# Single layers that contain sulfur and their minimum direct gap and mean nearest-neighbour distance

Listed here are 6 single layers that contain sulfur with their minimum direct gap and mean nearest-neighbour distance, calculated with PBEsol+D3 in GPAW 26.7.0.

```
crystal  minimum direct gap (eV)  mean nearest-neighbour distance (Å)
GaInS2                     2.259                                 2.43
GaInSeS                    1.392                                 2.49
SnSeS                      1.375                                 2.62
SnS2                       1.816                                 2.56
InS                        2.024                                 2.51
Al2SeS                     2.627                                 2.38
```

Of all entries, Al2SeS has the largest minimum direct gap (2.627 eV). SnSeS has the smallest (1.375 eV). There is a tendency for the minimum direct gap to decrease as the mean nearest-neighbour distance increases. An exception is SnS2. Its mean nearest-neighbour distance is larger than that of GaInSeS (2.56 Å against 2.49 Å), but its minimum direct gap is larger: 1.816 eV against 1.392 eV.